### Lattice parameter a and longitudinal speed of sound for crystals of space group Cmm2 that contain sulfur: calculated values

For 10 crystals of space group Cmm2 that contain sulfur, the lattice parameter a and longitudinal speed of sound were calculated with PET-OMat-S, using UPET, and are collected in the following table.

| crystal | a (Å) | longitudinal speed of sound (km/s) |
|---|---|---|
| Rb4MoSe2S2 | 9.6917 | 2.4 |
| Mg3Be3Cd2S8 | 7.6175 | 5.9 |
| MnCu3Se2S2 | 7.6284 | 3.3 |
| MgCd3Se2S2 | 8.4944 | 4.0 |
| Mg3Zn2BeCd2S8 | 7.8954 | 5.3 |
| NiCu3Se2S2 | 7.3947 | 3.1 |
| ZnIn2Se2S2 | 8.0308 | 3.7 |
| Mg3HgSe2S2 | 8.3550 | 4.2 |
| Mg3CdSe2S2 | 8.3351 | 4.7 |
| Mg3Zn3Cd2S8 | 7.9956 | 5.1 |

No clear relation between the lattice parameter a and the longitudinal speed of sound can be seen in this table. The lattice parameter a is largest for Rb4MoSe2S2 (9.6917 Å) and smallest for NiCu3Se2S2 (7.3947 Å).